# Density of states near the Fermi level and mean nearest-neighbour distance for a set of crystals that contain silicon

We calculated the density of states near the Fermi level and mean nearest-neighbour distance of 14 crystals that contain silicon. The method was RPBE, and the program was SIESTA 5.4.2.

| crystal | DOS within 0.2 eV of the Fermi level (states/eV per atom) | mean nearest-neighbour distance (Å) |
|---|---|---|
| LaRhSi3 (I4mm) | 0.4 | 2.57 |
| TaSiC2 (P-4m2) | 0.5 | 1.99 |
| Si2Pb (P3m1) | 0.1 | 2.56 |
| NiSi (P2_13) | 0.4 | 2.38 |
| SiC (Imm2) | 0.1 | 1.87 |
| TiCoSi (P-62m) | 0.8 | 2.44 |
| SiC (NiAs type) | 0.1 | 2.05 |
| Mo2SiGe3 (Amm2) | 0.2 | 2.69 |
| CoNiSiGe (Pm) | 0.4 | 2.33 |
| IrSi (Pnma) | 0.4 | 2.43 |
| NiIrSi (Amm2) | 0.8 | 2.37 |
| TiMoSi (P-62m) | 1.0 | 2.58 |
| NiIrRuSi6 (Imm2) | 0.4 | 2.40 |
| ZrTa3Si4 (Pm) | 0.5 | 2.54 |

In this table, the density of states near the Fermi level and the mean nearest-neighbour distance show no clear relation. Of all crystals here, Mo2SiGe3 has the largest mean nearest-neighbour distance. Its value is 2.69 Å. The smallest mean nearest-neighbour distance belongs to SiC (Imm2), with 1.87 Å.